## Crystals of space group I4_1/amd that contain oxygen: Poisson's ratio and Young's modulus

For each of 7 crystals of space group I4_1/amd that contain oxygen, the file records the Poisson's ratio and Young's modulus as calculated with r2SCAN using VASP 6.6.1.

```
crystal,Poisson's ratio,Young's modulus (GPa)
ZrSiO4,0.30,278.2
IrO2,0.33,210.3
ThSiO4,0.35,164.3
SnO2,0.35,150.8
ThGeO4,0.35,149.3
TiO2,0.36,171.0
BiO2,0.42,52.0
```

Crystals with a higher Young's modulus generally have a lower Poisson's ratio, although the pattern is not without exceptions. The trend does not hold for TiO2 and SnO2. Although TiO2 has the higher Young's modulus of the two (171.0 GPa versus 150.8 GPa), its Poisson's ratio of 0.36 is higher than that of SnO2 (0.35). BiO2 has the highest Poisson's ratio of all entries, at 0.42. At the other end is ZrSiO4, with 0.30.